### Density of states near the Fermi level and mean nearest-neighbour distance computed for crystals of space group P4/mmm that contain tin

The data set contains 9 crystals of space group P4/mmm that contain tin. For each, the density of states near the Fermi level and mean nearest-neighbour distance were calculated with r2SCAN, using VASP 6.6.1.

| crystal | DOS within 0.2 eV of the Fermi level (states/eV per atom) | mean nearest-neighbour distance (Å) |
|---|---|---|
| CdSnS2 | 0.15 | 2.81 |
| Ba2SnPbO6 | 0.19 | 2.25 |
| Cu2AuSn | 0.28 | 2.78 |
| Cd7Sn | 0.35 | 3.12 |
| CuSn | 0.36 | 2.91 |
| AlSnTe2 | 0.39 | 3.05 |
| InSnTe2 | 0.39 | 3.14 |
| LuYSn6 | 0.48 | 3.27 |
| GaSnTe2 | 0.49 | 3.07 |

The density of states near the Fermi level ranges from 0.15 states/eV per atom for CdSnS2 to 0.49 states/eV per atom for GaSnTe2. A higher density of states near the Fermi level goes, for most of the crystals, with a larger mean nearest-neighbour distance.

The tendency does not hold for AlSnTe2 and Cd7Sn. Although the density of states near the Fermi level of AlSnTe2 is higher (0.39 states/eV per atom compared with 0.35 states/eV per atom), its mean nearest-neighbour distance, 3.05 Å, is smaller than that of Cd7Sn, 3.12 Å. Another exception is found for GaSnTe2 and InSnTe2. Of the two, GaSnTe2 has the higher density of states near the Fermi level, at 0.49 states/eV per atom against 0.39 states/eV per atom, while its mean nearest-neighbour distance (3.07 Å) is smaller than that of InSnTe2 (3.14 Å). Separating the 3 crystals that contain tellurium from the others gives mean values of the density of states near the Fermi level of 0.42 states/eV per atom and 0.30 states/eV per atom, respectively. The series AlSnTe2 0.39 states/eV per atom, GaSnTe2 0.49 states/eV per atom, InSnTe2 0.39 states/eV per atom shows the density of states near the Fermi level rising at some steps and falling at others.